Calculations with PBEsol in Quantum ESPRESSO 7.5 gave the defect formation energy and maximum gap near the Fermi level of 11 point defects in crystals that contain arsenic. The table shows the results.

```json
[
  {"crystal": "Al2GaAs3", "crystal structure": "Cc", "defect": "Al-on-Ga antisite, cell of 36 atoms", "defect formation energy (eV)": -0.3, "max. gap near the Fermi level (eV)": 1.35},
  {"crystal": "Ga2AsP", "crystal structure": "P3m1", "defect": "As-on-P antisite (site 3 of 3), cell of 36 atoms", "defect formation energy (eV)": 0.2, "max. gap near the Fermi level (eV)": 0.89},
  {"crystal": "Al2SbAs", "crystal structure": "Cm", "defect": "As-on-Sb antisite (site 3 of 3), cell of 24 atoms", "defect formation energy (eV)": -0.7, "max. gap near the Fermi level (eV)": 0.75},
  {"crystal": "Ga4As3P", "crystal structure": "Cm", "defect": "P-on-As antisite (site 3 of 3), cell of 32 atoms", "defect formation energy (eV)": -0.2, "max. gap near the Fermi level (eV)": 0.72},
  {"crystal": "Al2Ga2InAs5", "crystal structure": "R3m", "defect": "As vacancy (next to 1 Al and 3 In), cell of 29 atoms", "defect formation energy (eV)": 1.9, "max. gap near the Fermi level (eV)": 0.34},
  {"crystal": "Ga3SbAsP", "crystal structure": "Imm2", "defect": "P-on-Sb antisite, cell of 30 atoms", "defect formation energy (eV)": -0.7, "max. gap near the Fermi level (eV)": 0.34},
  {"crystal": "AlGaAsP", "crystal structure": "Pmm2", "defect": "Al-on-P antisite, cell of 32 atoms", "defect formation energy (eV)": 3.5, "max. gap near the Fermi level (eV)": 0.32},
  {"crystal": "GaInAsP", "crystal structure": "I2_12_12_1", "defect": "As vacancy, cell of 31 atoms", "defect formation energy (eV)": 2.6, "max. gap near the Fermi level (eV)": 0.31},
  {"crystal": "AlAs", "crystal structure": "zinc blende", "defect": "Al interstitial, cell of 33 atoms", "defect formation energy (eV)": 3.2, "max. gap near the Fermi level (eV)": 0.30},
  {"crystal": "Al3AsP2", "crystal structure": "C222", "defect": "As-on-Al antisite (next to 2 As and 2 P), cell of 24 atoms", "defect formation energy (eV)": 2.4, "max. gap near the Fermi level (eV)": 0.27},
  {"crystal": "LiAsSe2", "crystal structure": "C2/m", "defect": "Li vacancy, cell of 31 atoms", "defect formation energy (eV)": 2.9, "max. gap near the Fermi level (eV)": 0.22}
]
```

The maximum gap near the Fermi level is largest for the Al-on-Ga antisite in Al2GaAs3, at 1.35 eV. It is smallest for the Li vacancy in LiAsSe2, at 0.22 eV. In most cases, a higher defect formation energy comes with a smaller maximum gap near the Fermi level. An exception is the As-on-P antisite in Ga2AsP. Its defect formation energy of 0.2 eV is higher than the -0.7 eV of the P-on-Sb antisite in Ga3SbAsP. Its maximum gap near the Fermi level of 0.89 eV is larger than the 0.34 eV of the P-on-Sb antisite in Ga3SbAsP.

The energies are for neutral defects. Atoms are taken from or given to the pure elements.